### A computational survey of longitudinal speed of sound, volume per atom, minimum optical phonon frequency and estimated Vickers hardness in crystals that contain phosphorus

For 16 crystals that contain phosphorus, the longitudinal speed of sound, volume per atom, minimum optical phonon frequency and estimated Vickers hardness given below were computed with UPET 0.3.1 at the PET-MAD-S 1.6 level.

```
crystal     structure  longitudinal speed of sound (km/s)  volume per atom (Å³)  min. optical phonon at Γ (cm⁻¹)  estimated Vickers hardness (GPa)
BP           wurtzite                                11.3                 11.72                              229                              23.9
GaBAsP           Pmm2                                 6.7                 16.71                              142                              11.4
Al2PN          Pmc2_1                                 9.1                 14.80                              151                              11.1
Ga2BP3           Imm2                                 7.0                 16.98                              115                              10.8
Al3In3PN5        P3m1                                 6.6                 14.35                               46                               8.6
Ga7AsP6           R3m                                 5.7                 20.57                               42                               7.3
In6PN5             Cm                                 5.3                 16.99                               62                               7.0
Al3GaInP5         R3m                                 6.4                 21.46                               51                               6.6
Al2AsP             C2                                 6.5                 21.70                              102                               6.6
Al4As3P          Amm2                                 6.1                 22.31                               76                               6.3
Ga4In2As5P         Pm                                 4.6                 24.19                               47                               5.4
Al4Sb2AsP       P-42m                                 5.3                 25.42                               68                               5.2
InP          wurtzite                                 4.7                 25.72                               54                               4.5
GaIn5SbP5        P3m1                                 4.5                 26.14                               29                               4.3
In4As2PN          R3m                                 4.4                 24.22                               35                               4.3
AlIn4As4P         R3m                                 4.4                 26.72                               34                               4.2
```

In general, the volume per atom is smaller where the estimated Vickers hardness is higher, although the relation is not strict. One departure from the trend concerns GaBAsP and Al3In3PN5: the estimated Vickers hardness of GaBAsP is higher (11.4 GPa versus 8.6 GPa), yet its volume per atom (16.71 Å³) is larger than that of Al3In3PN5 (14.35 Å³). The estimated Vickers hardness ranges from 4.2 GPa for AlIn4As4P to 23.9 GPa for BP.